### Density of states near the Fermi level, work function and surface energy of films that contain zinc

Let me start with what is in the table: 15 films that contain zinc and their density of states near the Fermi level, work function and surface energy, each value from a VASP calculation with PBEsol.

| crystal | crystal structure | film | DOS within 0.2 eV of the Fermi level (states/eV per atom) | work function (eV) | surface energy (J/m²) |
|---|---|---|---|---|---|
| ZnCo2Sn(110) | P4/mmm | 4.3 Å | 1.37 | 4.5 | 1.278 |
| Zr4ZnPt(100) | C2/m | 10.9 Å | 1.18 | 3.9 | 2.169 |
| ScZn3(0001) | P6_3/mmc | 4.3 Å | 1.08 | 4.4 | 1.319 |
| ZrHfZn(110) | I4mm | 9.1 Å | 1.05 | 4.2 | 1.865 |
| VZn3(111) | Cu3Au type | 8.7 Å | 1.05 | 4.4 | 1.958 |
| Ti4ZnAs4Se(001) | I4/mmm | 10.1 Å | 0.74 | 4.3 | 0.597 |
| LaZnPd2(10-10) | P6_3/mmc | 3.8 Å | 0.64 | 3.3 | 1.515 |
| YZnPt(110) | I4mm | 7.5 Å | 0.54 | 3.6 | 0.958 |
| ZnNiTe2(10-10) | P-3m1 | 7.3 Å | 0.47 | 4.7 | 0.371 |
| ZnCuO2(110) | Pmma | 6.0 Å | 0.46 | 4.5 | 0.976 |
| LiZn3(0001) | P6_3/mmc | 4.3 Å | 0.39 | 3.8 | 0.888 |
| Zn2Al3(001) | Immm | 21.2 Å | 0.36 | 4.2 | 1.069 |
| ZnSnTeC(11-20) | R3m | 5.7 Å | 0.36 | 4.5 | 0.403 |
| ZnCu(110) | CsCl type | 10.3 Å | 0.34 | 4.8 | 1.383 |
| MgZn2(001) | C2/c | 7.2 Å | 0.31 | 3.8 | 0.585 |

If we look down the work function column, ZnCu(110) has the largest work function, 4.8 eV, while LaZnPd2(10-10) has the smallest work function, 3.3 eV. Here the surface energy doesn't say much about the work function, and the two don't line up in any clear way. Look at YZnPt(110) and ZnCuO2(110). Their surface energy is nearly the same (0.958 J/m², 0.976 J/m²), but the work function is not: 3.6 eV for YZnPt(110), 4.5 eV for ZnCuO2(110).